Surface energy and work function of films with (110) faces, computed values

The surface energy and work function of the 10 films with (110) faces in the following table are calculated values, obtained with PBE as implemented in VASP 6.6.1.

<table>
<tr><th>crystal</th><th>crystal structure</th><th>film</th><th>surface energy (J/m²)</th><th>work function (eV)</th></tr>
<tr><td>SrCa(110)</td><td>P4/mmm</td><td>11.5 Å</td><td>0.387</td><td>2.5</td></tr>
<tr><td>WSiGe(110)</td><td>I4mm</td><td>7.0 Å</td><td>1.897</td><td>4.4</td></tr>
<tr><td>FeRh(110)</td><td>CsCl type</td><td>8.5 Å</td><td>1.897</td><td>4.8</td></tr>
<tr><td>Al2Cu(110)</td><td>antifluorite</td><td>8.2 Å</td><td>1.277</td><td>4.6</td></tr>
<tr><td>LiPb(110)</td><td>CsCl type</td><td>12.6 Å</td><td>0.439</td><td>3.7</td></tr>
<tr><td>LiNi2Sn(110)</td><td>Heusler</td><td>4.2 Å</td><td>0.864</td><td>3.8</td></tr>
<tr><td>HfTi3(110)</td><td>P4/mmm</td><td>4.2 Å</td><td>1.383</td><td>4.0</td></tr>
<tr><td>Mg2Zn(110)</td><td>C2/c</td><td>8.6 Å</td><td>0.807</td><td>3.5</td></tr>
<tr><td>Li4GaNi5(110)</td><td>P4/m</td><td>17.5 Å</td><td>1.207</td><td>3.4</td></tr>
<tr><td>Ti2AlGa(110)</td><td>Pmmm</td><td>6.9 Å</td><td>1.606</td><td>4.3</td></tr>
</table>

The work function and the surface energy tend to rise together: where the work function is larger, the surface energy is mostly higher too. The tendency does not hold for every pair. Al2Cu(110) has the larger work function (4.6 eV against 4.3 eV for Ti2AlGa(110)), yet its surface energy of 1.277 J/m² is lower than that of Ti2AlGa(110), at 1.606 J/m².